For this part of the report we calculated the densities of states near the Fermi level of 15 crystals that contain hafnium using PBEsol in SIESTA, and the results are collected in the table. All crystal structures come from an earlier relaxation with PBE. The mean atomic mass in the table is not a calculated result, since it follows directly from the formula.

| crystal | mean atomic mass (u) | DOS within 0.2 eV of the Fermi level (states/eV per atom) |
|---|---|---|
| Hf4Ru2BN (P-3m1) | 118 | 0.727 |
| HfTi2Si2 (I4/mmm) | 66 | 0.681 |
| BaHfInSn2 (Cmmm) | 134 | 0.646 |
| ZrHfCo4Si4 (C2/m) | 62 | 0.542 |
| HfNbO4 (Cmmm) | 56 | 0.493 |
| Hf4N3 (I4/mmm) | 108 | 0.438 |
| YHfRu2 (P4/mmm) | 117 | 0.422 |
| HfNb2CN2 (P-3m1) | 67 | 0.360 |
| HfTiSi4 (F222) | 56 | 0.345 |
| HfSi (NiAs type) | 103 | 0.333 |
| HfTaNb2C4 (P-6m2) | 74 | 0.314 |
| HfN (rock salt) | 96 | 0.303 |
| Hf3CN2 (Immm) | 96 | 0.256 |
| HfSi (Pnma) | 103 | 0.222 |
| ZrHfC2 (R-3m) | 73 | 0.150 |

The highest density of states near the Fermi level we found belongs to Hf4Ru2BN, at 0.727 states/eV per atom. The lowest belongs to ZrHfC2, at 0.150 states/eV per atom. For these crystals, the mean atomic mass does not follow the density of states near the Fermi level in any obvious way. The 4 crystals that contain carbon have a mean density of states near the Fermi level of 0.270 states/eV per atom, compared with 0.468 states/eV per atom for the others.